A look at mean nearest-neighbour distance, band gap and density across crystals that contain nitrogen

We calculated mean nearest-neighbour distance, band gap and density for 8 crystals that contain nitrogen with r2SCANh, using VASP 6.6.1, and put the results in the table below. The mean atomic mass follows directly from the chemical formula, so no calculation was needed for it.

```
crystal            mean atomic mass (u)  mean nearest-neighbour distance (Å)  band gap (eV)  density (g/cm³)
SrHfN2 (R-3m)                     73.53                                2.341          1.202             8.63
HfZnN2 (R-3m)                     67.97                                2.206          2.643            10.24
Ga3As2N (I-4m2)                   62.17                                2.241          0.379             5.67
CaHfN2 (R-3m)                     61.65                                2.290          1.513             7.93
MgWN2 (P6_3/mmc)                  59.04                                2.127          1.672            10.18
MgMoN2 (P6_3/mmc)                 37.07                                2.120          1.328             6.44
Al2PN (P3m1)                      24.74                                2.018          0.490             2.76
AlN (wurtzite)                    20.49                                1.883          5.711             3.30
```

In most cases, a crystal with a higher density also has a higher mean atomic mass. One exception is MgWN2 against Ga3As2N: MgWN2 has the higher density (10.18 g/cm³ versus 5.67 g/cm³), but its mean atomic mass is lower, 59.04 u versus 62.17 u. So Ga3As2N has the heavier atoms and still the lower density. The reason is space: its atoms take up 18.222 Å³ each, against 9.628 Å³ for MgWN2. The range of density runs from 2.76 g/cm³ for Al2PN up to 10.24 g/cm³ for HfZnN2. Take the 3 crystals that contain hafnium: mean density 8.93 g/cm³. The others: mean density 5.67 g/cm³.